### Calculated maximum gap near the Fermi level, change in volume per atom and distance to the site's neighbours for point defects in crystals that contain arsenic

The rows hold 19 point defects in crystals that contain arsenic. Their maximum gap near the Fermi level, change in volume per atom and distance to the site's neighbours are calculated values, obtained with PBE in Quantum ESPRESSO 7.5.

| crystal | crystal structure | defect | max. gap near the Fermi level (eV) | change in volume (%) | mean distance to neighbours (Å) |
|---|---|---|---|---|---|
| Sr2TlAsI2 | P-6m2 | In-doped, +0.75% biaxial strain in the (0001) plane, cell of 24 atoms | 0.3 | -0.1 | 3.54 |
| BaCa2AsP | P4mm | S-doped, cell of 30 atoms | 1.6 | 0.0 | 2.85 |
| Al4AsP3 | Amm2 | Pb-doped, cell of 32 atoms | 0.8 | 2.6 | 2.71 |
| AlGa4As4P | R3m | Sb-doped, cell of 30 atoms | 0.3 | 1.6 | 2.61 |
| Al2Ga2AsP3 | Amm2 | 25% Cd | 1.0 | 2.7 | 2.52 |
| Ga6SbAs2P3 | P3m1 | S-doped, cell of 36 atoms | 0.3 | 0.0 | 2.51 |
| K2NiAs2 | C2/c | Cu-doped, cell of 30 atoms | 0.2 | 0.4 | 2.49 |
| Al5As4P | R3m | S-doped, cell of 40 atoms | 1.0 | -0.1 | 2.48 |
| AlBAs2 | R3m | Si-doped, cell of 28 atoms | 0.3 | 3.3 | 2.48 |
| AlAs | zinc blende | Zn-doped, cell of 32 atoms | 1.5 | -0.1 | 2.48 |
| Al2SbAs | R3m | 25% Si | 0.5 | -3.6 | 2.46 |
| GaInAsP | R3m | 14.3% Zn | 0.2 | -2.0 | 2.42 |
| Ga2AsP | P-4m2 | 25% Si, +1% biaxial strain in the (001) plane | 0.4 | 0.6 | 2.41 |
| FeAs2 | Pnnm | 12.5% P | 0.3 | -2.1 | 2.34 |
| B2SbAs | P-4m2 | 10% Ge | 0.8 | 0.0 | 2.14 |
| Ga3As2P | P3m1 | C-doped, cell of 24 atoms | 0.4 | -3.9 | 2.07 |
| Al5SbAs4 | R3m | C-doped, cell of 30 atoms | 0.7 | -4.5 | 2.03 |
| LiAsF6 | R-3 | Sn-doped, cell of 32 atoms | 5.1 | 8.1 | 1.99 |
| AsH4F | P6_3mc | Se-doped, cell of 36 atoms | 3.7 | 8.2 | 1.50 |

No clear link between distance to the site's neighbours and maximum gap near the Fermi level appears here.